The values in this table were calculated, not taken from elsewhere: volume per atom and density for 9 crystals of two elements, from r2SCAN runs in VASP. The mean atomic mass did not need a calculation and simply followed from the chemical formula.

```
crystal             mean atomic mass (u)  volume per atom (Å³)  density (g/cm³)
Cu3S4 (Fd-3m)                      45.55                  16.4            4.620
TiSe2 (rutile)                     68.60                  22.8            5.002
LiGd (CsCl type)                   82.09                  26.6            5.126
MoN2 (P-6m2)                       41.32                   9.5            7.235
MgPb (Pmma)                       115.75                  25.6            7.521
CoGe (C2/m)                        65.78                  13.0            8.426
Ti2Pd3 (Cmcm)                      83.00                  15.5            8.918
MgHg3 (Cu3Au type)                156.52                  22.5           11.576
WMo (R-3m)                        139.90                  16.3           14.276
```

There was a general tendency for a higher mean atomic mass to go with a higher density. TiSe2 and MoN2 did not fit this. The mean atomic mass of TiSe2 was higher (68.60 u against 41.32 u), but its density was lower, 5.002 g/cm³ against 7.235 g/cm³. Density is the mean atomic mass over the volume per atom. For TiSe2 the volume per atom was 22.8 Å³, against 9.5 Å³ for MoN2, which was enough to make TiSe2 the less dense crystal even with its heavier atoms. Of all the crystals in the table, WMo came out with the highest density, 14.276 g/cm³, while Cu3S4 came out with the lowest density, 4.620 g/cm³.